Overview of the band gap and formation energy of crystals that contain iodine

For 16 crystals that contain iodine, I calculated the band gap and formation energy with PBE as implemented in VASP 6.6.1. The results are collected in the following table.

```
crystal     structure  band gap (eV)  formation energy (eV/atom)
Li2GaInI6       Fm-3m          0.000                     −0.5939
Cs2GePbI6      P4/mmm          0.864                     −1.0210
LiCu2SbI6        P4/m          0.278                     −0.0959
CoPtAsI          P3m1          0.000                      0.0880
MnCoPI           P3m1          0.000                     −0.0560
Li2MgI4         P-42m          3.648                     −1.2524
Mg2CdPI2Cl     P4/mmm          0.000                     −0.7132
RbPb2IO6        Fm-3m          1.913                     −0.7437
Cs2InAuI6      P4/mmm          0.000                     −0.9278
K2Au2I3Cl3       Fmm2          0.541                     −0.8865
InTlAsI          Fmmm          0.000                     −0.1963
Hg2BiI            R3m          0.000                     −0.1030
Mg4PI5          P-62m          1.186                     −0.9152
CsRb3I2Br2     I4/mmm          3.833                     −1.7146
Ga4Se2SI           Cm          0.000                     −0.3263
Cs3BiSbI9        P3m1          1.791                     −1.0666
```

I obtain the highest formation energy for CoPtAsI, with 0.0880 eV/atom, and the lowest for CsRb3I2Br2, with −1.7146 eV/atom. In general, the formation energy is lower where the band gap is larger, though not in every case. This does not hold for LiCu2SbI6 and Mg2CdPI2Cl. Although the band gap of LiCu2SbI6 is larger (0.278 eV compared with 0.000 eV), its formation energy of −0.0959 eV/atom is higher than the −0.7132 eV/atom of Mg2CdPI2Cl. Separating the 4 crystals that contain caesium from the rest gives mean formation energies of −1.1825 eV/atom and −0.4829 eV/atom, respectively.